Band gaps for a set of crystals of space group P2

This table holds calculated band gaps for 14 crystals of space group P2. The method is HSE06@PBE, the program GPAW 26.7.0. The crystal structures come from an earlier relaxation with r2SCAN. The mean atomic mass is not a calculated result but follows from the formula.

| crystal | mean atomic mass (u) | band gap (eV) |
|---|---|---|
| Mg3ZnBe2Cd2S8 | 40 | 3.646 |
| HfGe2SnO8 | 48 | 4.106 |
| Zn2Cd2TeSe2S | 84 | 1.419 |
| SiGeSn2O8 | 39 | 4.022 |
| SiGePbO6 | 45 | 3.310 |
| HfSiGeO6 | 42 | 6.288 |
| HfSn3O8 | 55 | 4.069 |
| ZrHfSiGeO8 | 42 | 6.307 |
| Hf3SnO8 | 65 | 5.589 |
| Si2GeSn3O12 | 38 | 4.328 |
| Hf2GeSnO8 | 56 | 4.823 |
| ZnCd5SeS5 | 72 | 1.952 |
| LuYTa2O8 | 63 | 6.003 |
| ZnCdW2O8 | 56 | 4.734 |

In this table, mean atomic mass and band gap show no clear relation. For the 3 crystals that contain sulfur, the mean band gap is 2.339 eV. For the rest it is 4.871 eV. At 6.307 eV, the band gap of ZrHfSiGeO8 is the largest in the table. At 1.419 eV, that of Zn2Cd2TeSe2S is the smallest.